# Crystals that contain rubidium: electronic permittivity, formation energy and band gap

Below are LDA results for 10 crystals that contain rubidium. The calculations were run in VASP and give the electronic permittivity, formation energy and band gap of each crystal.

```
crystal,electronic relative permittivity,formation energy (eV/atom),band gap (eV)
Rb2CdSe2O6 (R-3m),3.380,-1.56,4.0
Rb2TeBr3Cl3 (Fmm2),4.334,-1.41,1.7
RbYTe2 (R-3m),7.124,-1.42,1.0
RbKIBr (R3m),2.939,-1.87,3.7
RbF (rock salt),2.229,-2.88,5.7
Rb3ICl2 (P-6m2),2.759,-1.95,3.2
Rb2TeBr6 (Fm-3m),4.878,-1.35,1.6
Rb2TeCl6 (Fm-3m),3.860,-1.48,2.2
RbAg3Cl4 (Pm-3m),4.827,-0.76,0.8
RbBr (CsCl type),3.166,-1.99,4.1
```

The electronic permittivity generally increases with the formation energy. This holds for most, though not necessarily all, of the crystals. An example against the trend is RbAg3Cl4. Its formation energy of −0.76 eV/atom exceeds the −1.42 eV/atom of RbYTe2. Its electronic permittivity of 4.827 is nonetheless lower than that of RbYTe2, which is 7.124.